Computed values of Fermi velocity, net spin moment per atom, degree of spin polarisation near the Fermi level and density of states near the Fermi level for crystals that contain cobalt

The following table contains Fermi velocity, net spin moment per atom, degree of spin polarisation near the Fermi level and density of states near the Fermi level for 7 crystals that contain cobalt. The values were calculated with SIESTA at the optB88-vdW level. Prior to these calculations, all structures were relaxed using PBEsol.

| crystal | structure | mean Fermi velocity (×10⁵ m/s) | net moment per atom (μB) | degree of spin polarisation (%) | DOS within 0.2 eV of the Fermi level (states/eV per atom) |
|---|---|---|---|---|---|
| TiCo2Ag | Pmm2 | 2.35 | 0.3 | 18 | 0.939 |
| CoAg2Sn | F-43m | 4.25 | 0.2 | 39 | 0.734 |
| CoNiCu | P3m1 | 3.04 | 0.7 | 67 | 1.045 |
| CoNiPt | P3m1 | 3.29 | 0.9 | 71 | 1.167 |
| Co2NiAg | Pmm2 | 2.35 | 1.0 | 72 | 1.175 |
| CoNiPd2 | Pmm2 | 2.98 | 0.8 | 74 | 1.052 |
| CoPd | Pmmn | 2.89 | 1.0 | 77 | 1.110 |

The density of states near the Fermi level is mostly higher where the net spin moment per atom is larger. Against this trend, the density of states near the Fermi level of CoPd (1.110 states/eV per atom) is lower than that of CoNiPt (1.167 states/eV per atom), even though the net spin moment per atom of CoPd (1.0 μB) is larger than that of CoNiPt (0.9 μB). For the 4 crystals that contain nickel, the net spin moment per atom averages 0.8 μB, whereas the remaining crystals average 0.5 μB.